We calculate the formation energy, Young's modulus, Debye temperature and bulk modulus of 10 crystals of space group Pmn2_1 with PET-OMat-S in UPET 0.3.1, and the table below gives the results.

| crystal | formation energy (eV/atom) | Young's modulus (GPa) | elastic Debye temperature (K) | bulk modulus (GPa) |
|---|---|---|---|---|
| Al2SbAs | -0.2947 | 84.56 | 325.27 | 57 |
| Cd3WN4 | -0.0165 | 99.33 | 294.02 | 110 |
| ScTaGa2 | -0.3515 | 150.04 | 334.01 | 114 |
| ZrNiSi2 | -0.6252 | 166.11 | 448.51 | 139 |
| ZrPdSi2 | -0.6334 | 141.38 | 375.41 | 144 |
| FeAuSi2 | -0.0843 | 160.10 | 357.49 | 144 |
| ZrPtSi2 | -0.7094 | 146.71 | 328.68 | 151 |
| NiRuSi2 | -0.5484 | 247.84 | 527.24 | 190 |
| Fe3NiP2 | -0.4899 | 221.36 | 509.44 | 211 |
| ZrTaIr2Si2 | -0.9648 | 258.30 | 372.11 | 223 |

We see Debye temperature and Young's modulus move together in most rows: a crystal with a higher Debye temperature usually has a higher Young's modulus. ZrNiSi2 and ZrTaIr2Si2 go against this tendency: ZrNiSi2 has the higher Debye temperature (448.51 K against 372.11 K), yet its Young's modulus is lower, 166.11 GPa against 258.30 GPa. Likewise, ZrPdSi2 shows the higher Debye temperature (375.41 K, compared with 334.01 K for ScTaGa2), while its Young's modulus is lower: 141.38 GPa against 150.04 GPa for ScTaGa2.